### Computed values for crystals of two elements: band gap and minimum optical phonon frequency

For 11 crystals of two elements we have calculated the band gap and minimum optical phonon frequency with BLYP, using VASP 6.6.1, and the results are collected in the following table.

```
crystal              band gap (eV)  min. optical phonon at Γ (cm⁻¹)
MgB2 (P6/mmm)                0.000                           311.09
AlP (wurtzite)               2.168                           116.48
GaP (wurtzite)               1.051                            82.57
AlSb (wurtzite)              0.851                            53.21
SiC (Pmma)                   0.000                           213.80
Li2O (antifluorite)          5.275                           413.14
AlN (wurtzite)               4.185                           244.93
MnB2 (P6/mmm)                0.000                           328.79
BP (wurtzite)                1.554                           227.57
SiGe (Pmma)                  0.149                           108.30
TaB2 (P6/mmm)                0.000                           352.10
```

Of all the crystals in the table, Li2O has the highest minimum optical phonon frequency, 413.14 cm⁻¹, and AlSb the lowest, 53.21 cm⁻¹. The band gap and the minimum optical phonon frequency do not appear to be related in any clear way for these crystals. Along the series BP 227.57 cm⁻¹, AlP 116.48 cm⁻¹, GaP 82.57 cm⁻¹, in which a single element moves down its group, the minimum optical phonon frequency goes down with every step. Averaged over the 4 crystals that contain boron, the minimum optical phonon frequency comes to 304.89 cm⁻¹, compared with 176.06 cm⁻¹ for the rest.